**Calculated formation energy and lattice parameter b of crystals of space group Immm that contain carbon**

For each of the 9 crystals of space group Immm that contain carbon below, the formation energy and lattice parameter b were calculated with PET-MAD-S 1.6, using UPET 0.3.1.

| crystal | formation energy (eV/atom) | b (Å) |
|---|---|---|
| Ti2VC3 | −0.8988 | 4.284 |
| Ta3V2C5 | −0.6658 | 4.369 |
| Ti2TaC3 | −1.0020 | 4.382 |
| Ta2VC3 | −0.6818 | 4.386 |
| TaNb2CN2 | −1.0083 | 4.420 |
| Ta3Mo2C5 | −0.4031 | 4.427 |
| Hf2NbCN2 | −1.5045 | 4.474 |
| TaNb2C3 | −0.7129 | 4.478 |
| Hf2Ta3C5 | −0.9080 | 4.521 |

The lattice parameter b shows no obvious dependence on the formation energy across the table. The largest lattice parameter b here belongs to Hf2Ta3C5 (4.521 Å), and the smallest to Ti2VC3 (4.284 Å).